**Table of lattice parameter b and lattice parameter a for crystals of space group Fddd that contain silicon**

The table lists the lattice parameter b and lattice parameter a of 7 crystals of space group Fddd that contain silicon, calculated with r2SCAN in the unnamed code. Unlike the other columns, the mean atomic mass is determined by the composition alone and does not come from the calculations.

\begin{tabular}{lrrr}
\hline
crystal & b (Å) & a (Å) & mean atomic mass (u) \\
\hline
WSi2 & 7.8709 & 4.550 & 80.00 \\
TaSi2 & 8.5122 & 4.768 & 79.04 \\
HfSi2 & 8.5822 & 5.026 & 78.22 \\
NbSi2 & 8.4972 & 4.794 & 49.69 \\
ZrSi2 & 8.7016 & 5.108 & 49.13 \\
VSi2 & 7.9625 & 4.508 & 35.70 \\
TiSi2 & 8.2325 & 4.781 & 34.68 \\
\hline
\end{tabular}

At the upper end of the range of lattice parameter a lies ZrSi2 with 5.108 Å. At the lower end lies VSi2 with 4.508 Å. For most crystals in the table, a larger lattice parameter b is accompanied by a larger lattice parameter a. Against this tendency, the lattice parameter a of TaSi2 (4.768 Å) is smaller than that of NbSi2 (4.794 Å), even though the lattice parameter b of TaSi2 (8.5122 Å) is larger than that of NbSi2 (8.4972 Å). No monotonic trend of the lattice parameter a is found along the series VSi2 4.508 Å, NbSi2 4.794 Å, TaSi2 4.768 Å, although only a single element is replaced by the next one down its group.